**Crystals of space group Ama2: volume per atom and density**

Below are volume per atom and density for 11 crystals of space group Ama2. These are calculated values, obtained with MACE-MPA-0 in MACE. The mean atomic mass needs no calculation. It is fixed by the formula.

```
crystal,mean atomic mass (u),volume per atom (Å³),density (g/cm³)
Al4Sb2AsP,57.17,25.4,3.733
CdCu2SiS4,49.48,20.6,3.990
LiTaAlP3,51.30,20.2,4.210
KVCu2Se4,66.63,26.0,4.247
KNbCu2Se4,71.87,27.6,4.329
GaInAg2S4,66.07,23.9,4.596
CuAg2AsS4,60.31,21.5,4.663
Fe2PbO4,54.70,16.7,5.431
NbVN2,42.97,9.8,7.313
VMn2Sn,69.88,15.0,7.754
WMo,139.90,16.0,14.487
```

For KNbCu2Se4 the volume per atom is 27.6 Å³, the largest value here. For NbVN2 it is 9.8 Å³, the smallest value. The density and the volume per atom tend to move in opposite directions in this table. An exception: KNbCu2Se4 has a higher density than CdCu2SiS4 (4.329 g/cm³ against 3.990 g/cm³), yet its volume per atom of 27.6 Å³ is larger than the 20.6 Å³ of CdCu2SiS4. KNbCu2Se4 has the larger volume per atom, yet it is denser than CdCu2SiS4. Its atoms are heavier on average: 71.87 u against 49.48 u. Density is the mean atomic mass divided by the volume per atom, so the heavier atoms outweigh the larger volume.